# Calculated defect formation energy, maximum shift of a host atom and outward shift of the neighbours of point defects in crystals that contain iron

This table holds calculated defect formation energy, maximum shift of a host atom and outward shift of the neighbours for 13 point defects in crystals that contain iron. The calculations were done in MACE 0.3.16 at the MACE-MPA-0 level.

```json
[
  {"crystal": "BaFe2As2", "crystal structure": "I4/mmm", "defect": "Fe-on-As antisite, cell of 25 atoms", "defect formation energy (eV)": 2.8, "max. shift of a host atom (Å)": 0.09, "mean outward shift of neighbours (Å)": -0.080},
  {"crystal": "FeCo", "crystal structure": "CsCl type", "defect": "Co vacancy, cell of 31 atoms", "defect formation energy (eV)": 1.7, "max. shift of a host atom (Å)": 0.06, "mean outward shift of neighbours (Å)": -0.062},
  {"crystal": "MnAlFe2", "crystal structure": "Heusler", "defect": "Mn-on-Al antisite, cell of 32 atoms", "defect formation energy (eV)": 0.9, "max. shift of a host atom (Å)": 0.05, "mean outward shift of neighbours (Å)": -0.053},
  {"crystal": "FeNi2Pd", "crystal structure": "P4/mmm", "defect": "Ni-on-Pd antisite, cell of 32 atoms", "defect formation energy (eV)": 0.0, "max. shift of a host atom (Å)": 0.05, "mean outward shift of neighbours (Å)": -0.045},
  {"crystal": "Hf6Ga2Fe", "crystal structure": "P-62m", "defect": "Fe-on-Hf antisite (13-fold site), cell of 27 atoms", "defect formation energy (eV)": 1.4, "max. shift of a host atom (Å)": 0.13, "mean outward shift of neighbours (Å)": -0.041},
  {"crystal": "Fe2Ni2PdPt3", "crystal structure": "Cmmm", "defect": "Fe-on-Pd antisite, cell of 32 atoms", "defect formation energy (eV)": 0.0, "max. shift of a host atom (Å)": 0.05, "mean outward shift of neighbours (Å)": -0.041},
  {"crystal": "Fe3CoB2", "crystal structure": "Fmm2", "defect": "Fe vacancy (next to 4 B, 3 Co and 8 Fe), +1.6% biaxial strain in the (010) plane, cell of 23 atoms", "defect formation energy (eV)": 2.0, "max. shift of a host atom (Å)": 0.08, "mean outward shift of neighbours (Å)": -0.030},
  {"crystal": "Fe2B", "crystal structure": "I4/mcm", "defect": "B-on-Fe antisite, cell of 24 atoms", "defect formation energy (eV)": 2.5, "max. shift of a host atom (Å)": 0.18, "mean outward shift of neighbours (Å)": -0.021},
  {"crystal": "BaAl9Fe2", "crystal structure": "P6/mmm", "defect": "Fe vacancy, cell of 23 atoms", "defect formation energy (eV)": 1.6, "max. shift of a host atom (Å)": 0.14, "mean outward shift of neighbours (Å)": -0.005},
  {"crystal": "FeCoB", "crystal structure": "Ima2", "defect": "Co-on-Fe antisite, +1.5% biaxial strain in the (001) plane, cell of 24 atoms", "defect formation energy (eV)": 0.1, "max. shift of a host atom (Å)": 0.02, "mean outward shift of neighbours (Å)": -0.001},
  {"crystal": "Al3FeCo4", "crystal structure": "Im-3m", "defect": "Fe vacancy, cell of 31 atoms", "defect formation energy (eV)": 1.9, "max. shift of a host atom (Å)": 0.03, "mean outward shift of neighbours (Å)": 0.018},
  {"crystal": "Lu2Al3Fe", "crystal structure": "R-3m", "defect": "Al vacancy, cell of 23 atoms", "defect formation energy (eV)": 2.1, "max. shift of a host atom (Å)": 0.14, "mean outward shift of neighbours (Å)": 0.024},
  {"crystal": "LaFe4P12", "crystal structure": "Im-3", "defect": "P-on-Fe antisite, cell of 34 atoms", "defect formation energy (eV)": 2.4, "max. shift of a host atom (Å)": 0.17, "mean outward shift of neighbours (Å)": 0.171}
]
```

Of the crystals in the table, the B-on-Fe antisite in Fe2B has the largest maximum shift of a host atom (0.18 Å) and the Co-on-Fe antisite in FeCoB the smallest (0.02 Å). Crystals with a higher defect formation energy mostly have a larger maximum shift of a host atom as well. One exception is the Fe vacancy in Fe3CoB2. Its defect formation energy is higher than that of the Fe vacancy in BaAl9Fe2 (2.0 eV against 1.6 eV), and still its maximum shift of a host atom, at 0.08 Å, is smaller than that of the Fe vacancy in BaAl9Fe2, at 0.14 Å. Another such case is the Fe vacancy in Al3FeCo4 compared with the Fe-on-Hf antisite in Hf6Ga2Fe. The defect formation energy of the Fe vacancy in Al3FeCo4, 1.9 eV, is higher than the 1.4 eV found for the Fe-on-Hf antisite in Hf6Ga2Fe, yet the maximum shift of a host atom of the Fe vacancy in Al3FeCo4 (0.03 Å) is smaller than that of the Fe-on-Hf antisite in Hf6Ga2Fe (0.13 Å). The 4 crystals that contain cobalt have a mean maximum shift of a host atom of 0.05 Å. For the others, the mean is 0.11 Å. All defects considered here are neutral. Their energies refer to atoms exchanged with the pure elements.